## Crystals that contain scandium: minimum direct gap, minimum optical phonon frequency, static permittivity and electronic permittivity

This entry collects the minimum direct gap, minimum optical phonon frequency, static permittivity and electronic permittivity of 12 crystals that contain scandium. The values are results of PBEsol calculations performed with the unnamed plane-wave code.

| crystal | minimum direct gap (eV) | min. optical phonon at Γ (cm⁻¹) | static relative permittivity | electronic relative permittivity |
|---|---|---|---|---|
| Y3ScGa2N6 (Cm) | 1.74 | 96 | 14.91 | 6.8 |
| Sc4InN5 (I4/m) | 1.45 | 166 | 42.89 | 10.0 |
| Sc2TaNbO8 (P2) | 3.72 | 125 | 25.12 | 5.3 |
| LaScO3 (P-6m2) | 1.93 | 109 | 16.90 | 4.0 |
| Ca2ScBiO6 (R-3) | 2.52 | 108 | 25.95 | 4.9 |
| Sc4GaN5 (I4/m) | 1.33 | 102 | 64.70 | 10.7 |
| ScAl2InN4 (P3m1) | 1.56 | 75 | 11.32 | 6.0 |
| Na3Y2ScO6 (C2/m) | 4.46 | 119 | 15.87 | 3.7 |
| YSc2In2N5 (R3m) | 1.67 | 79 | 45.96 | 9.3 |
| Sc2AlIn2N5 (Cm) | 1.88 | 120 | 43.39 | 8.6 |
| Sc3Al5N8 (Pm) | 3.42 | 136 | 11.26 | 5.6 |
| Sc5GaN6 (P-6m2) | 1.54 | 126 | 31.04 | 7.7 |

The minimum direct gap generally decreases as the electronic permittivity increases. Where the electronic permittivity is higher, the minimum direct gap is for the most part smaller. The tendency does not hold for Sc2AlIn2N5 and ScAl2InN4. With an electronic permittivity of 8.6, Sc2AlIn2N5 lies above ScAl2InN4 at 6.0, yet the minimum direct gap of Sc2AlIn2N5 is larger, with 1.88 eV against 1.56 eV. An additional case of this kind is given by Sc2TaNbO8 and LaScO3, for which the higher electronic permittivity belongs to Sc2TaNbO8 (5.3, compared with 4.0 for LaScO3), whereas the minimum direct gap of Sc2TaNbO8 is larger (3.72 eV, compared with 1.93 eV). The minimum direct gap ranges from 1.33 eV for Sc4GaN5 to 4.46 eV for Na3Y2ScO6. A mean minimum direct gap of 3.16 eV is found for the 4 crystals that contain oxygen, and one of 1.82 eV for all other crystals in the table.